Point defects in crystals that contain tungsten compared by distance to the site's neighbours, change in volume per atom and density of states near the Fermi level

The distance to the site's neighbours, change in volume per atom and density of states near the Fermi level of 13 point defects in crystals that contain tungsten were calculated with VASP 6.6.1 at the r2SCAN level and are collected in the table.

```
crystal  crystal structure                      defect  mean distance to neighbours (Å)  change in volume (%)  DOS within 0.4 eV of the Fermi level (states/eV per atom)
WB2               P6_3/mmc   O-doped, cell of 48 atoms                             1.79                  1.12                                                      0.294
AlWN2                 P3m1                      25% Co                             1.86                 −0.66                                                      0.453
WP2                 Cmc2_1                     12.5% C                             1.86                 −4.66                                                      0.230
HfWN2                  P-6                    11.1% Mo                             2.02                 −0.06                                                      0.146
TiWN2                 P3m1                     6.25% O                             2.15                  0.12                                                      0.475
IrWO4               I4_1md                      25% Sb                             2.15                  3.02                                                      0.453
WP                 WC type                       25% S                             2.46                  0.06                                                      0.353
WMo2             CdI2 type                    11.1% Cr                             2.70                 −1.12                                                      0.577
Ir3W              P6_3/mmc                    16.7% Ta                             2.76                  0.38                                                      0.507
WMo              CsCl type                    6.25% Nb                             2.76                  0.40                                                      0.468
TaWMo2                P2/m                      25% Ti                             2.77                 −0.08                                                      0.551
GaW3                 Pm-3n  Al-doped, cell of 32 atoms                             2.78                  0.03                                                      0.361
Nb2W2Mo                 Cm                    16.7% Zr                             2.84                  1.29                                                      0.634
```

Crystals with a larger distance to the site's neighbours tend to have a higher density of states near the Fermi level as well. One exception is Al-doped GaW3, whose distance to the site's neighbours of 2.78 Å is larger than the 2.15 Å of TiWN2 with 6.25% O, whilst its density of states near the Fermi level, 0.361 states/eV per atom, is lower than 0.475 states/eV per atom. Nb2W2Mo with 16.7% Zr has the largest distance to the site's neighbours in the table (2.84 Å), and O-doped WB2 the smallest distance to the site's neighbours (1.79 Å).